In the table, calculated values of the volume per atom, density and net spin moment per atom are given for 9 crystals that contain magnesium. The calculations were performed with VASP 6.6.1 at the PBE level. Unlike the other quantities, the mean atomic mass follows from the composition alone and was not obtained from the calculations.

```
crystal           volume per atom (Å³)  density (g/cm³)  net moment per atom (μB)  mean atomic mass (u)
Mg4MnO5 (R-3m)                    9.92             3.89                     0.500                 23.22
MgMnO2 (C2/m)                    10.31             4.48                     0.000                 27.81
MgFe2O4 (Cmcm)                    9.82             4.83                     0.000                 28.57
MgNi2O4 (Fddd)                   10.21             4.78                     0.000                 29.38
MgCuO2 (Pm)                      12.41             4.01                     0.171                 29.96
MgMnS2 (C2/m)                    17.63             3.38                     0.000                 35.84
MgZn4CuO6 (P3m1)                 12.27             5.02                     0.042                 37.11
La2MgCrO6 (R-3)                  11.98             6.24                     0.200                 45.01
Mg3CdNi2Te6 (Pm)                 30.82             4.80                     0.186                 89.03
```

A larger volume per atom is, in most cases, accompanied by a higher mean atomic mass. Not every pair fits. For MgCuO2 the volume per atom is 12.41 Å³ and the mean atomic mass is 29.96 u. For La2MgCrO6 they are 11.98 Å³ and 45.01 u. The mean atomic mass of MgCuO2 is lower, although its volume per atom is larger. The volume per atom ranges from 9.82 Å³ for MgFe2O4 to 30.82 Å³ for Mg3CdNi2Te6.